For 11 crystals of space group P-4m2, the table gives the density and volume per atom as calculated with PBE in VASP 6.6.1. The mean atomic mass follows from the formula and is not a calculated result.

| crystal | mean atomic mass (u) | density (g/cm³) | volume per atom (Å³) |
|---|---|---|---|
| AlB5Sb6 | 67.6 | 5.57 | 20.17 |
| Be3CdSe4 | 56.9 | 4.71 | 20.07 |
| ZnBe3Te4 | 75.4 | 5.13 | 24.38 |
| CdPb3Te2 | 164.9 | 8.35 | 32.78 |
| ZnBe2Te5 | 90.2 | 5.26 | 28.47 |
| Si3C | 24.1 | 2.68 | 14.89 |
| W2C3 | 80.7 | 12.94 | 10.36 |
| Ga5InAs6 | 76.1 | 5.08 | 24.87 |
| Nb2B3C | 38.4 | 6.28 | 10.15 |
| Sc2GaSbAs2 | 71.9 | 4.73 | 25.24 |
| Be2H3Br | 16.8 | 3.01 | 9.28 |

Among these crystals, W2C3 has the highest density, at 12.94 g/cm³, and Si3C the lowest density, at 2.68 g/cm³. The crystals with a higher density mostly also have a higher mean atomic mass. Against this tendency, Nb2B3C has a higher density than Ga5InAs6 (6.28 g/cm³ and 5.08 g/cm³) and still a lower mean atomic mass (38.4 u and 76.1 u). Since density is mean atomic mass over volume per atom, the larger volume per atom of Ga5InAs6 (24.87 Å³, compared with 10.15 Å³ for Nb2B3C) outweighs its heavier atoms and makes it less dense. AlB5Sb6 and ZnBe3Te4 also run counter to the trend, with density values of 5.57 g/cm³ and 5.13 g/cm³ but mean atomic mass values of 67.6 u and 75.4 u, respectively, i.e., a higher density but a lower mean atomic mass for AlB5Sb6. Although the atoms of ZnBe3Te4 are heavier than those of AlB5Sb6, they occupy more room (24.38 Å³ against 20.17 Å³ per atom), which makes ZnBe3Te4 the less dense of the two.